**Table of maximum atomic spin moment, change in volume per atom and maximum gap near the Fermi level for point defects in crystals that contain selenium**

Using the unnamed code, the maximum atomic spin moment, change in volume per atom and maximum gap near the Fermi level of 9 point defects in crystals that contain selenium were calculated with r2SCAN. The results are tabulated below.

| crystal | crystal structure | defect | max. spin moment of an atom (μB) | change in volume (%) | max. gap near the Fermi level (eV) |
|---|---|---|---|---|---|
| Mg2Zn2HgSe5 | I-4m2 | As-doped, cell of 50 atoms | 0.29 | 0.162 | 1.3 |
| MnGa2Se4 | I-4 | 25% Ge | 4.36 | 1.077 | 0.2 |
| NaCrSe2 | R-3m | I-doped, cell of 28 atoms | 3.16 | 2.830 | 1.0 |
| CdSe | wurtzite | 25% Ti | 1.63 | −1.407 | 1.5 |
| K2SeS2 | Cmc2_1 | P-doped, cell of 30 atoms | 0.21 | 0.267 | 1.0 |
| Li2In2SeS3 | C2 | 8.33% P | 0.44 | 0.667 | 1.1 |
| Mg2ZnSe2S | Cmc2_1 | As-doped, cell of 48 atoms | 0.36 | 0.209 | 2.0 |
| Bi2SeO2 | I4/mmm | 10% Ru | 0.98 | 0.712 | 0.5 |
| MgSe | zinc blende | Ti-doped, cell of 54 atoms | 1.63 | 0.232 | 2.4 |

In general, the change in volume per atom is smaller where the maximum gap near the Fermi level is larger. Not all crystals follow this pattern. For Ti-doped MgSe, the maximum gap near the Fermi level is 2.4 eV and thus larger than the 1.3 eV of As-doped Mg2Zn2HgSe5, while the change in volume per atom of Ti-doped MgSe (0.232 %) is larger than that of As-doped Mg2Zn2HgSe5 (0.162 %). At the top of the range in change in volume per atom stands I-doped NaCrSe2 with 2.830 %. At the bottom stands CdSe with 25% Ti with −1.407 %.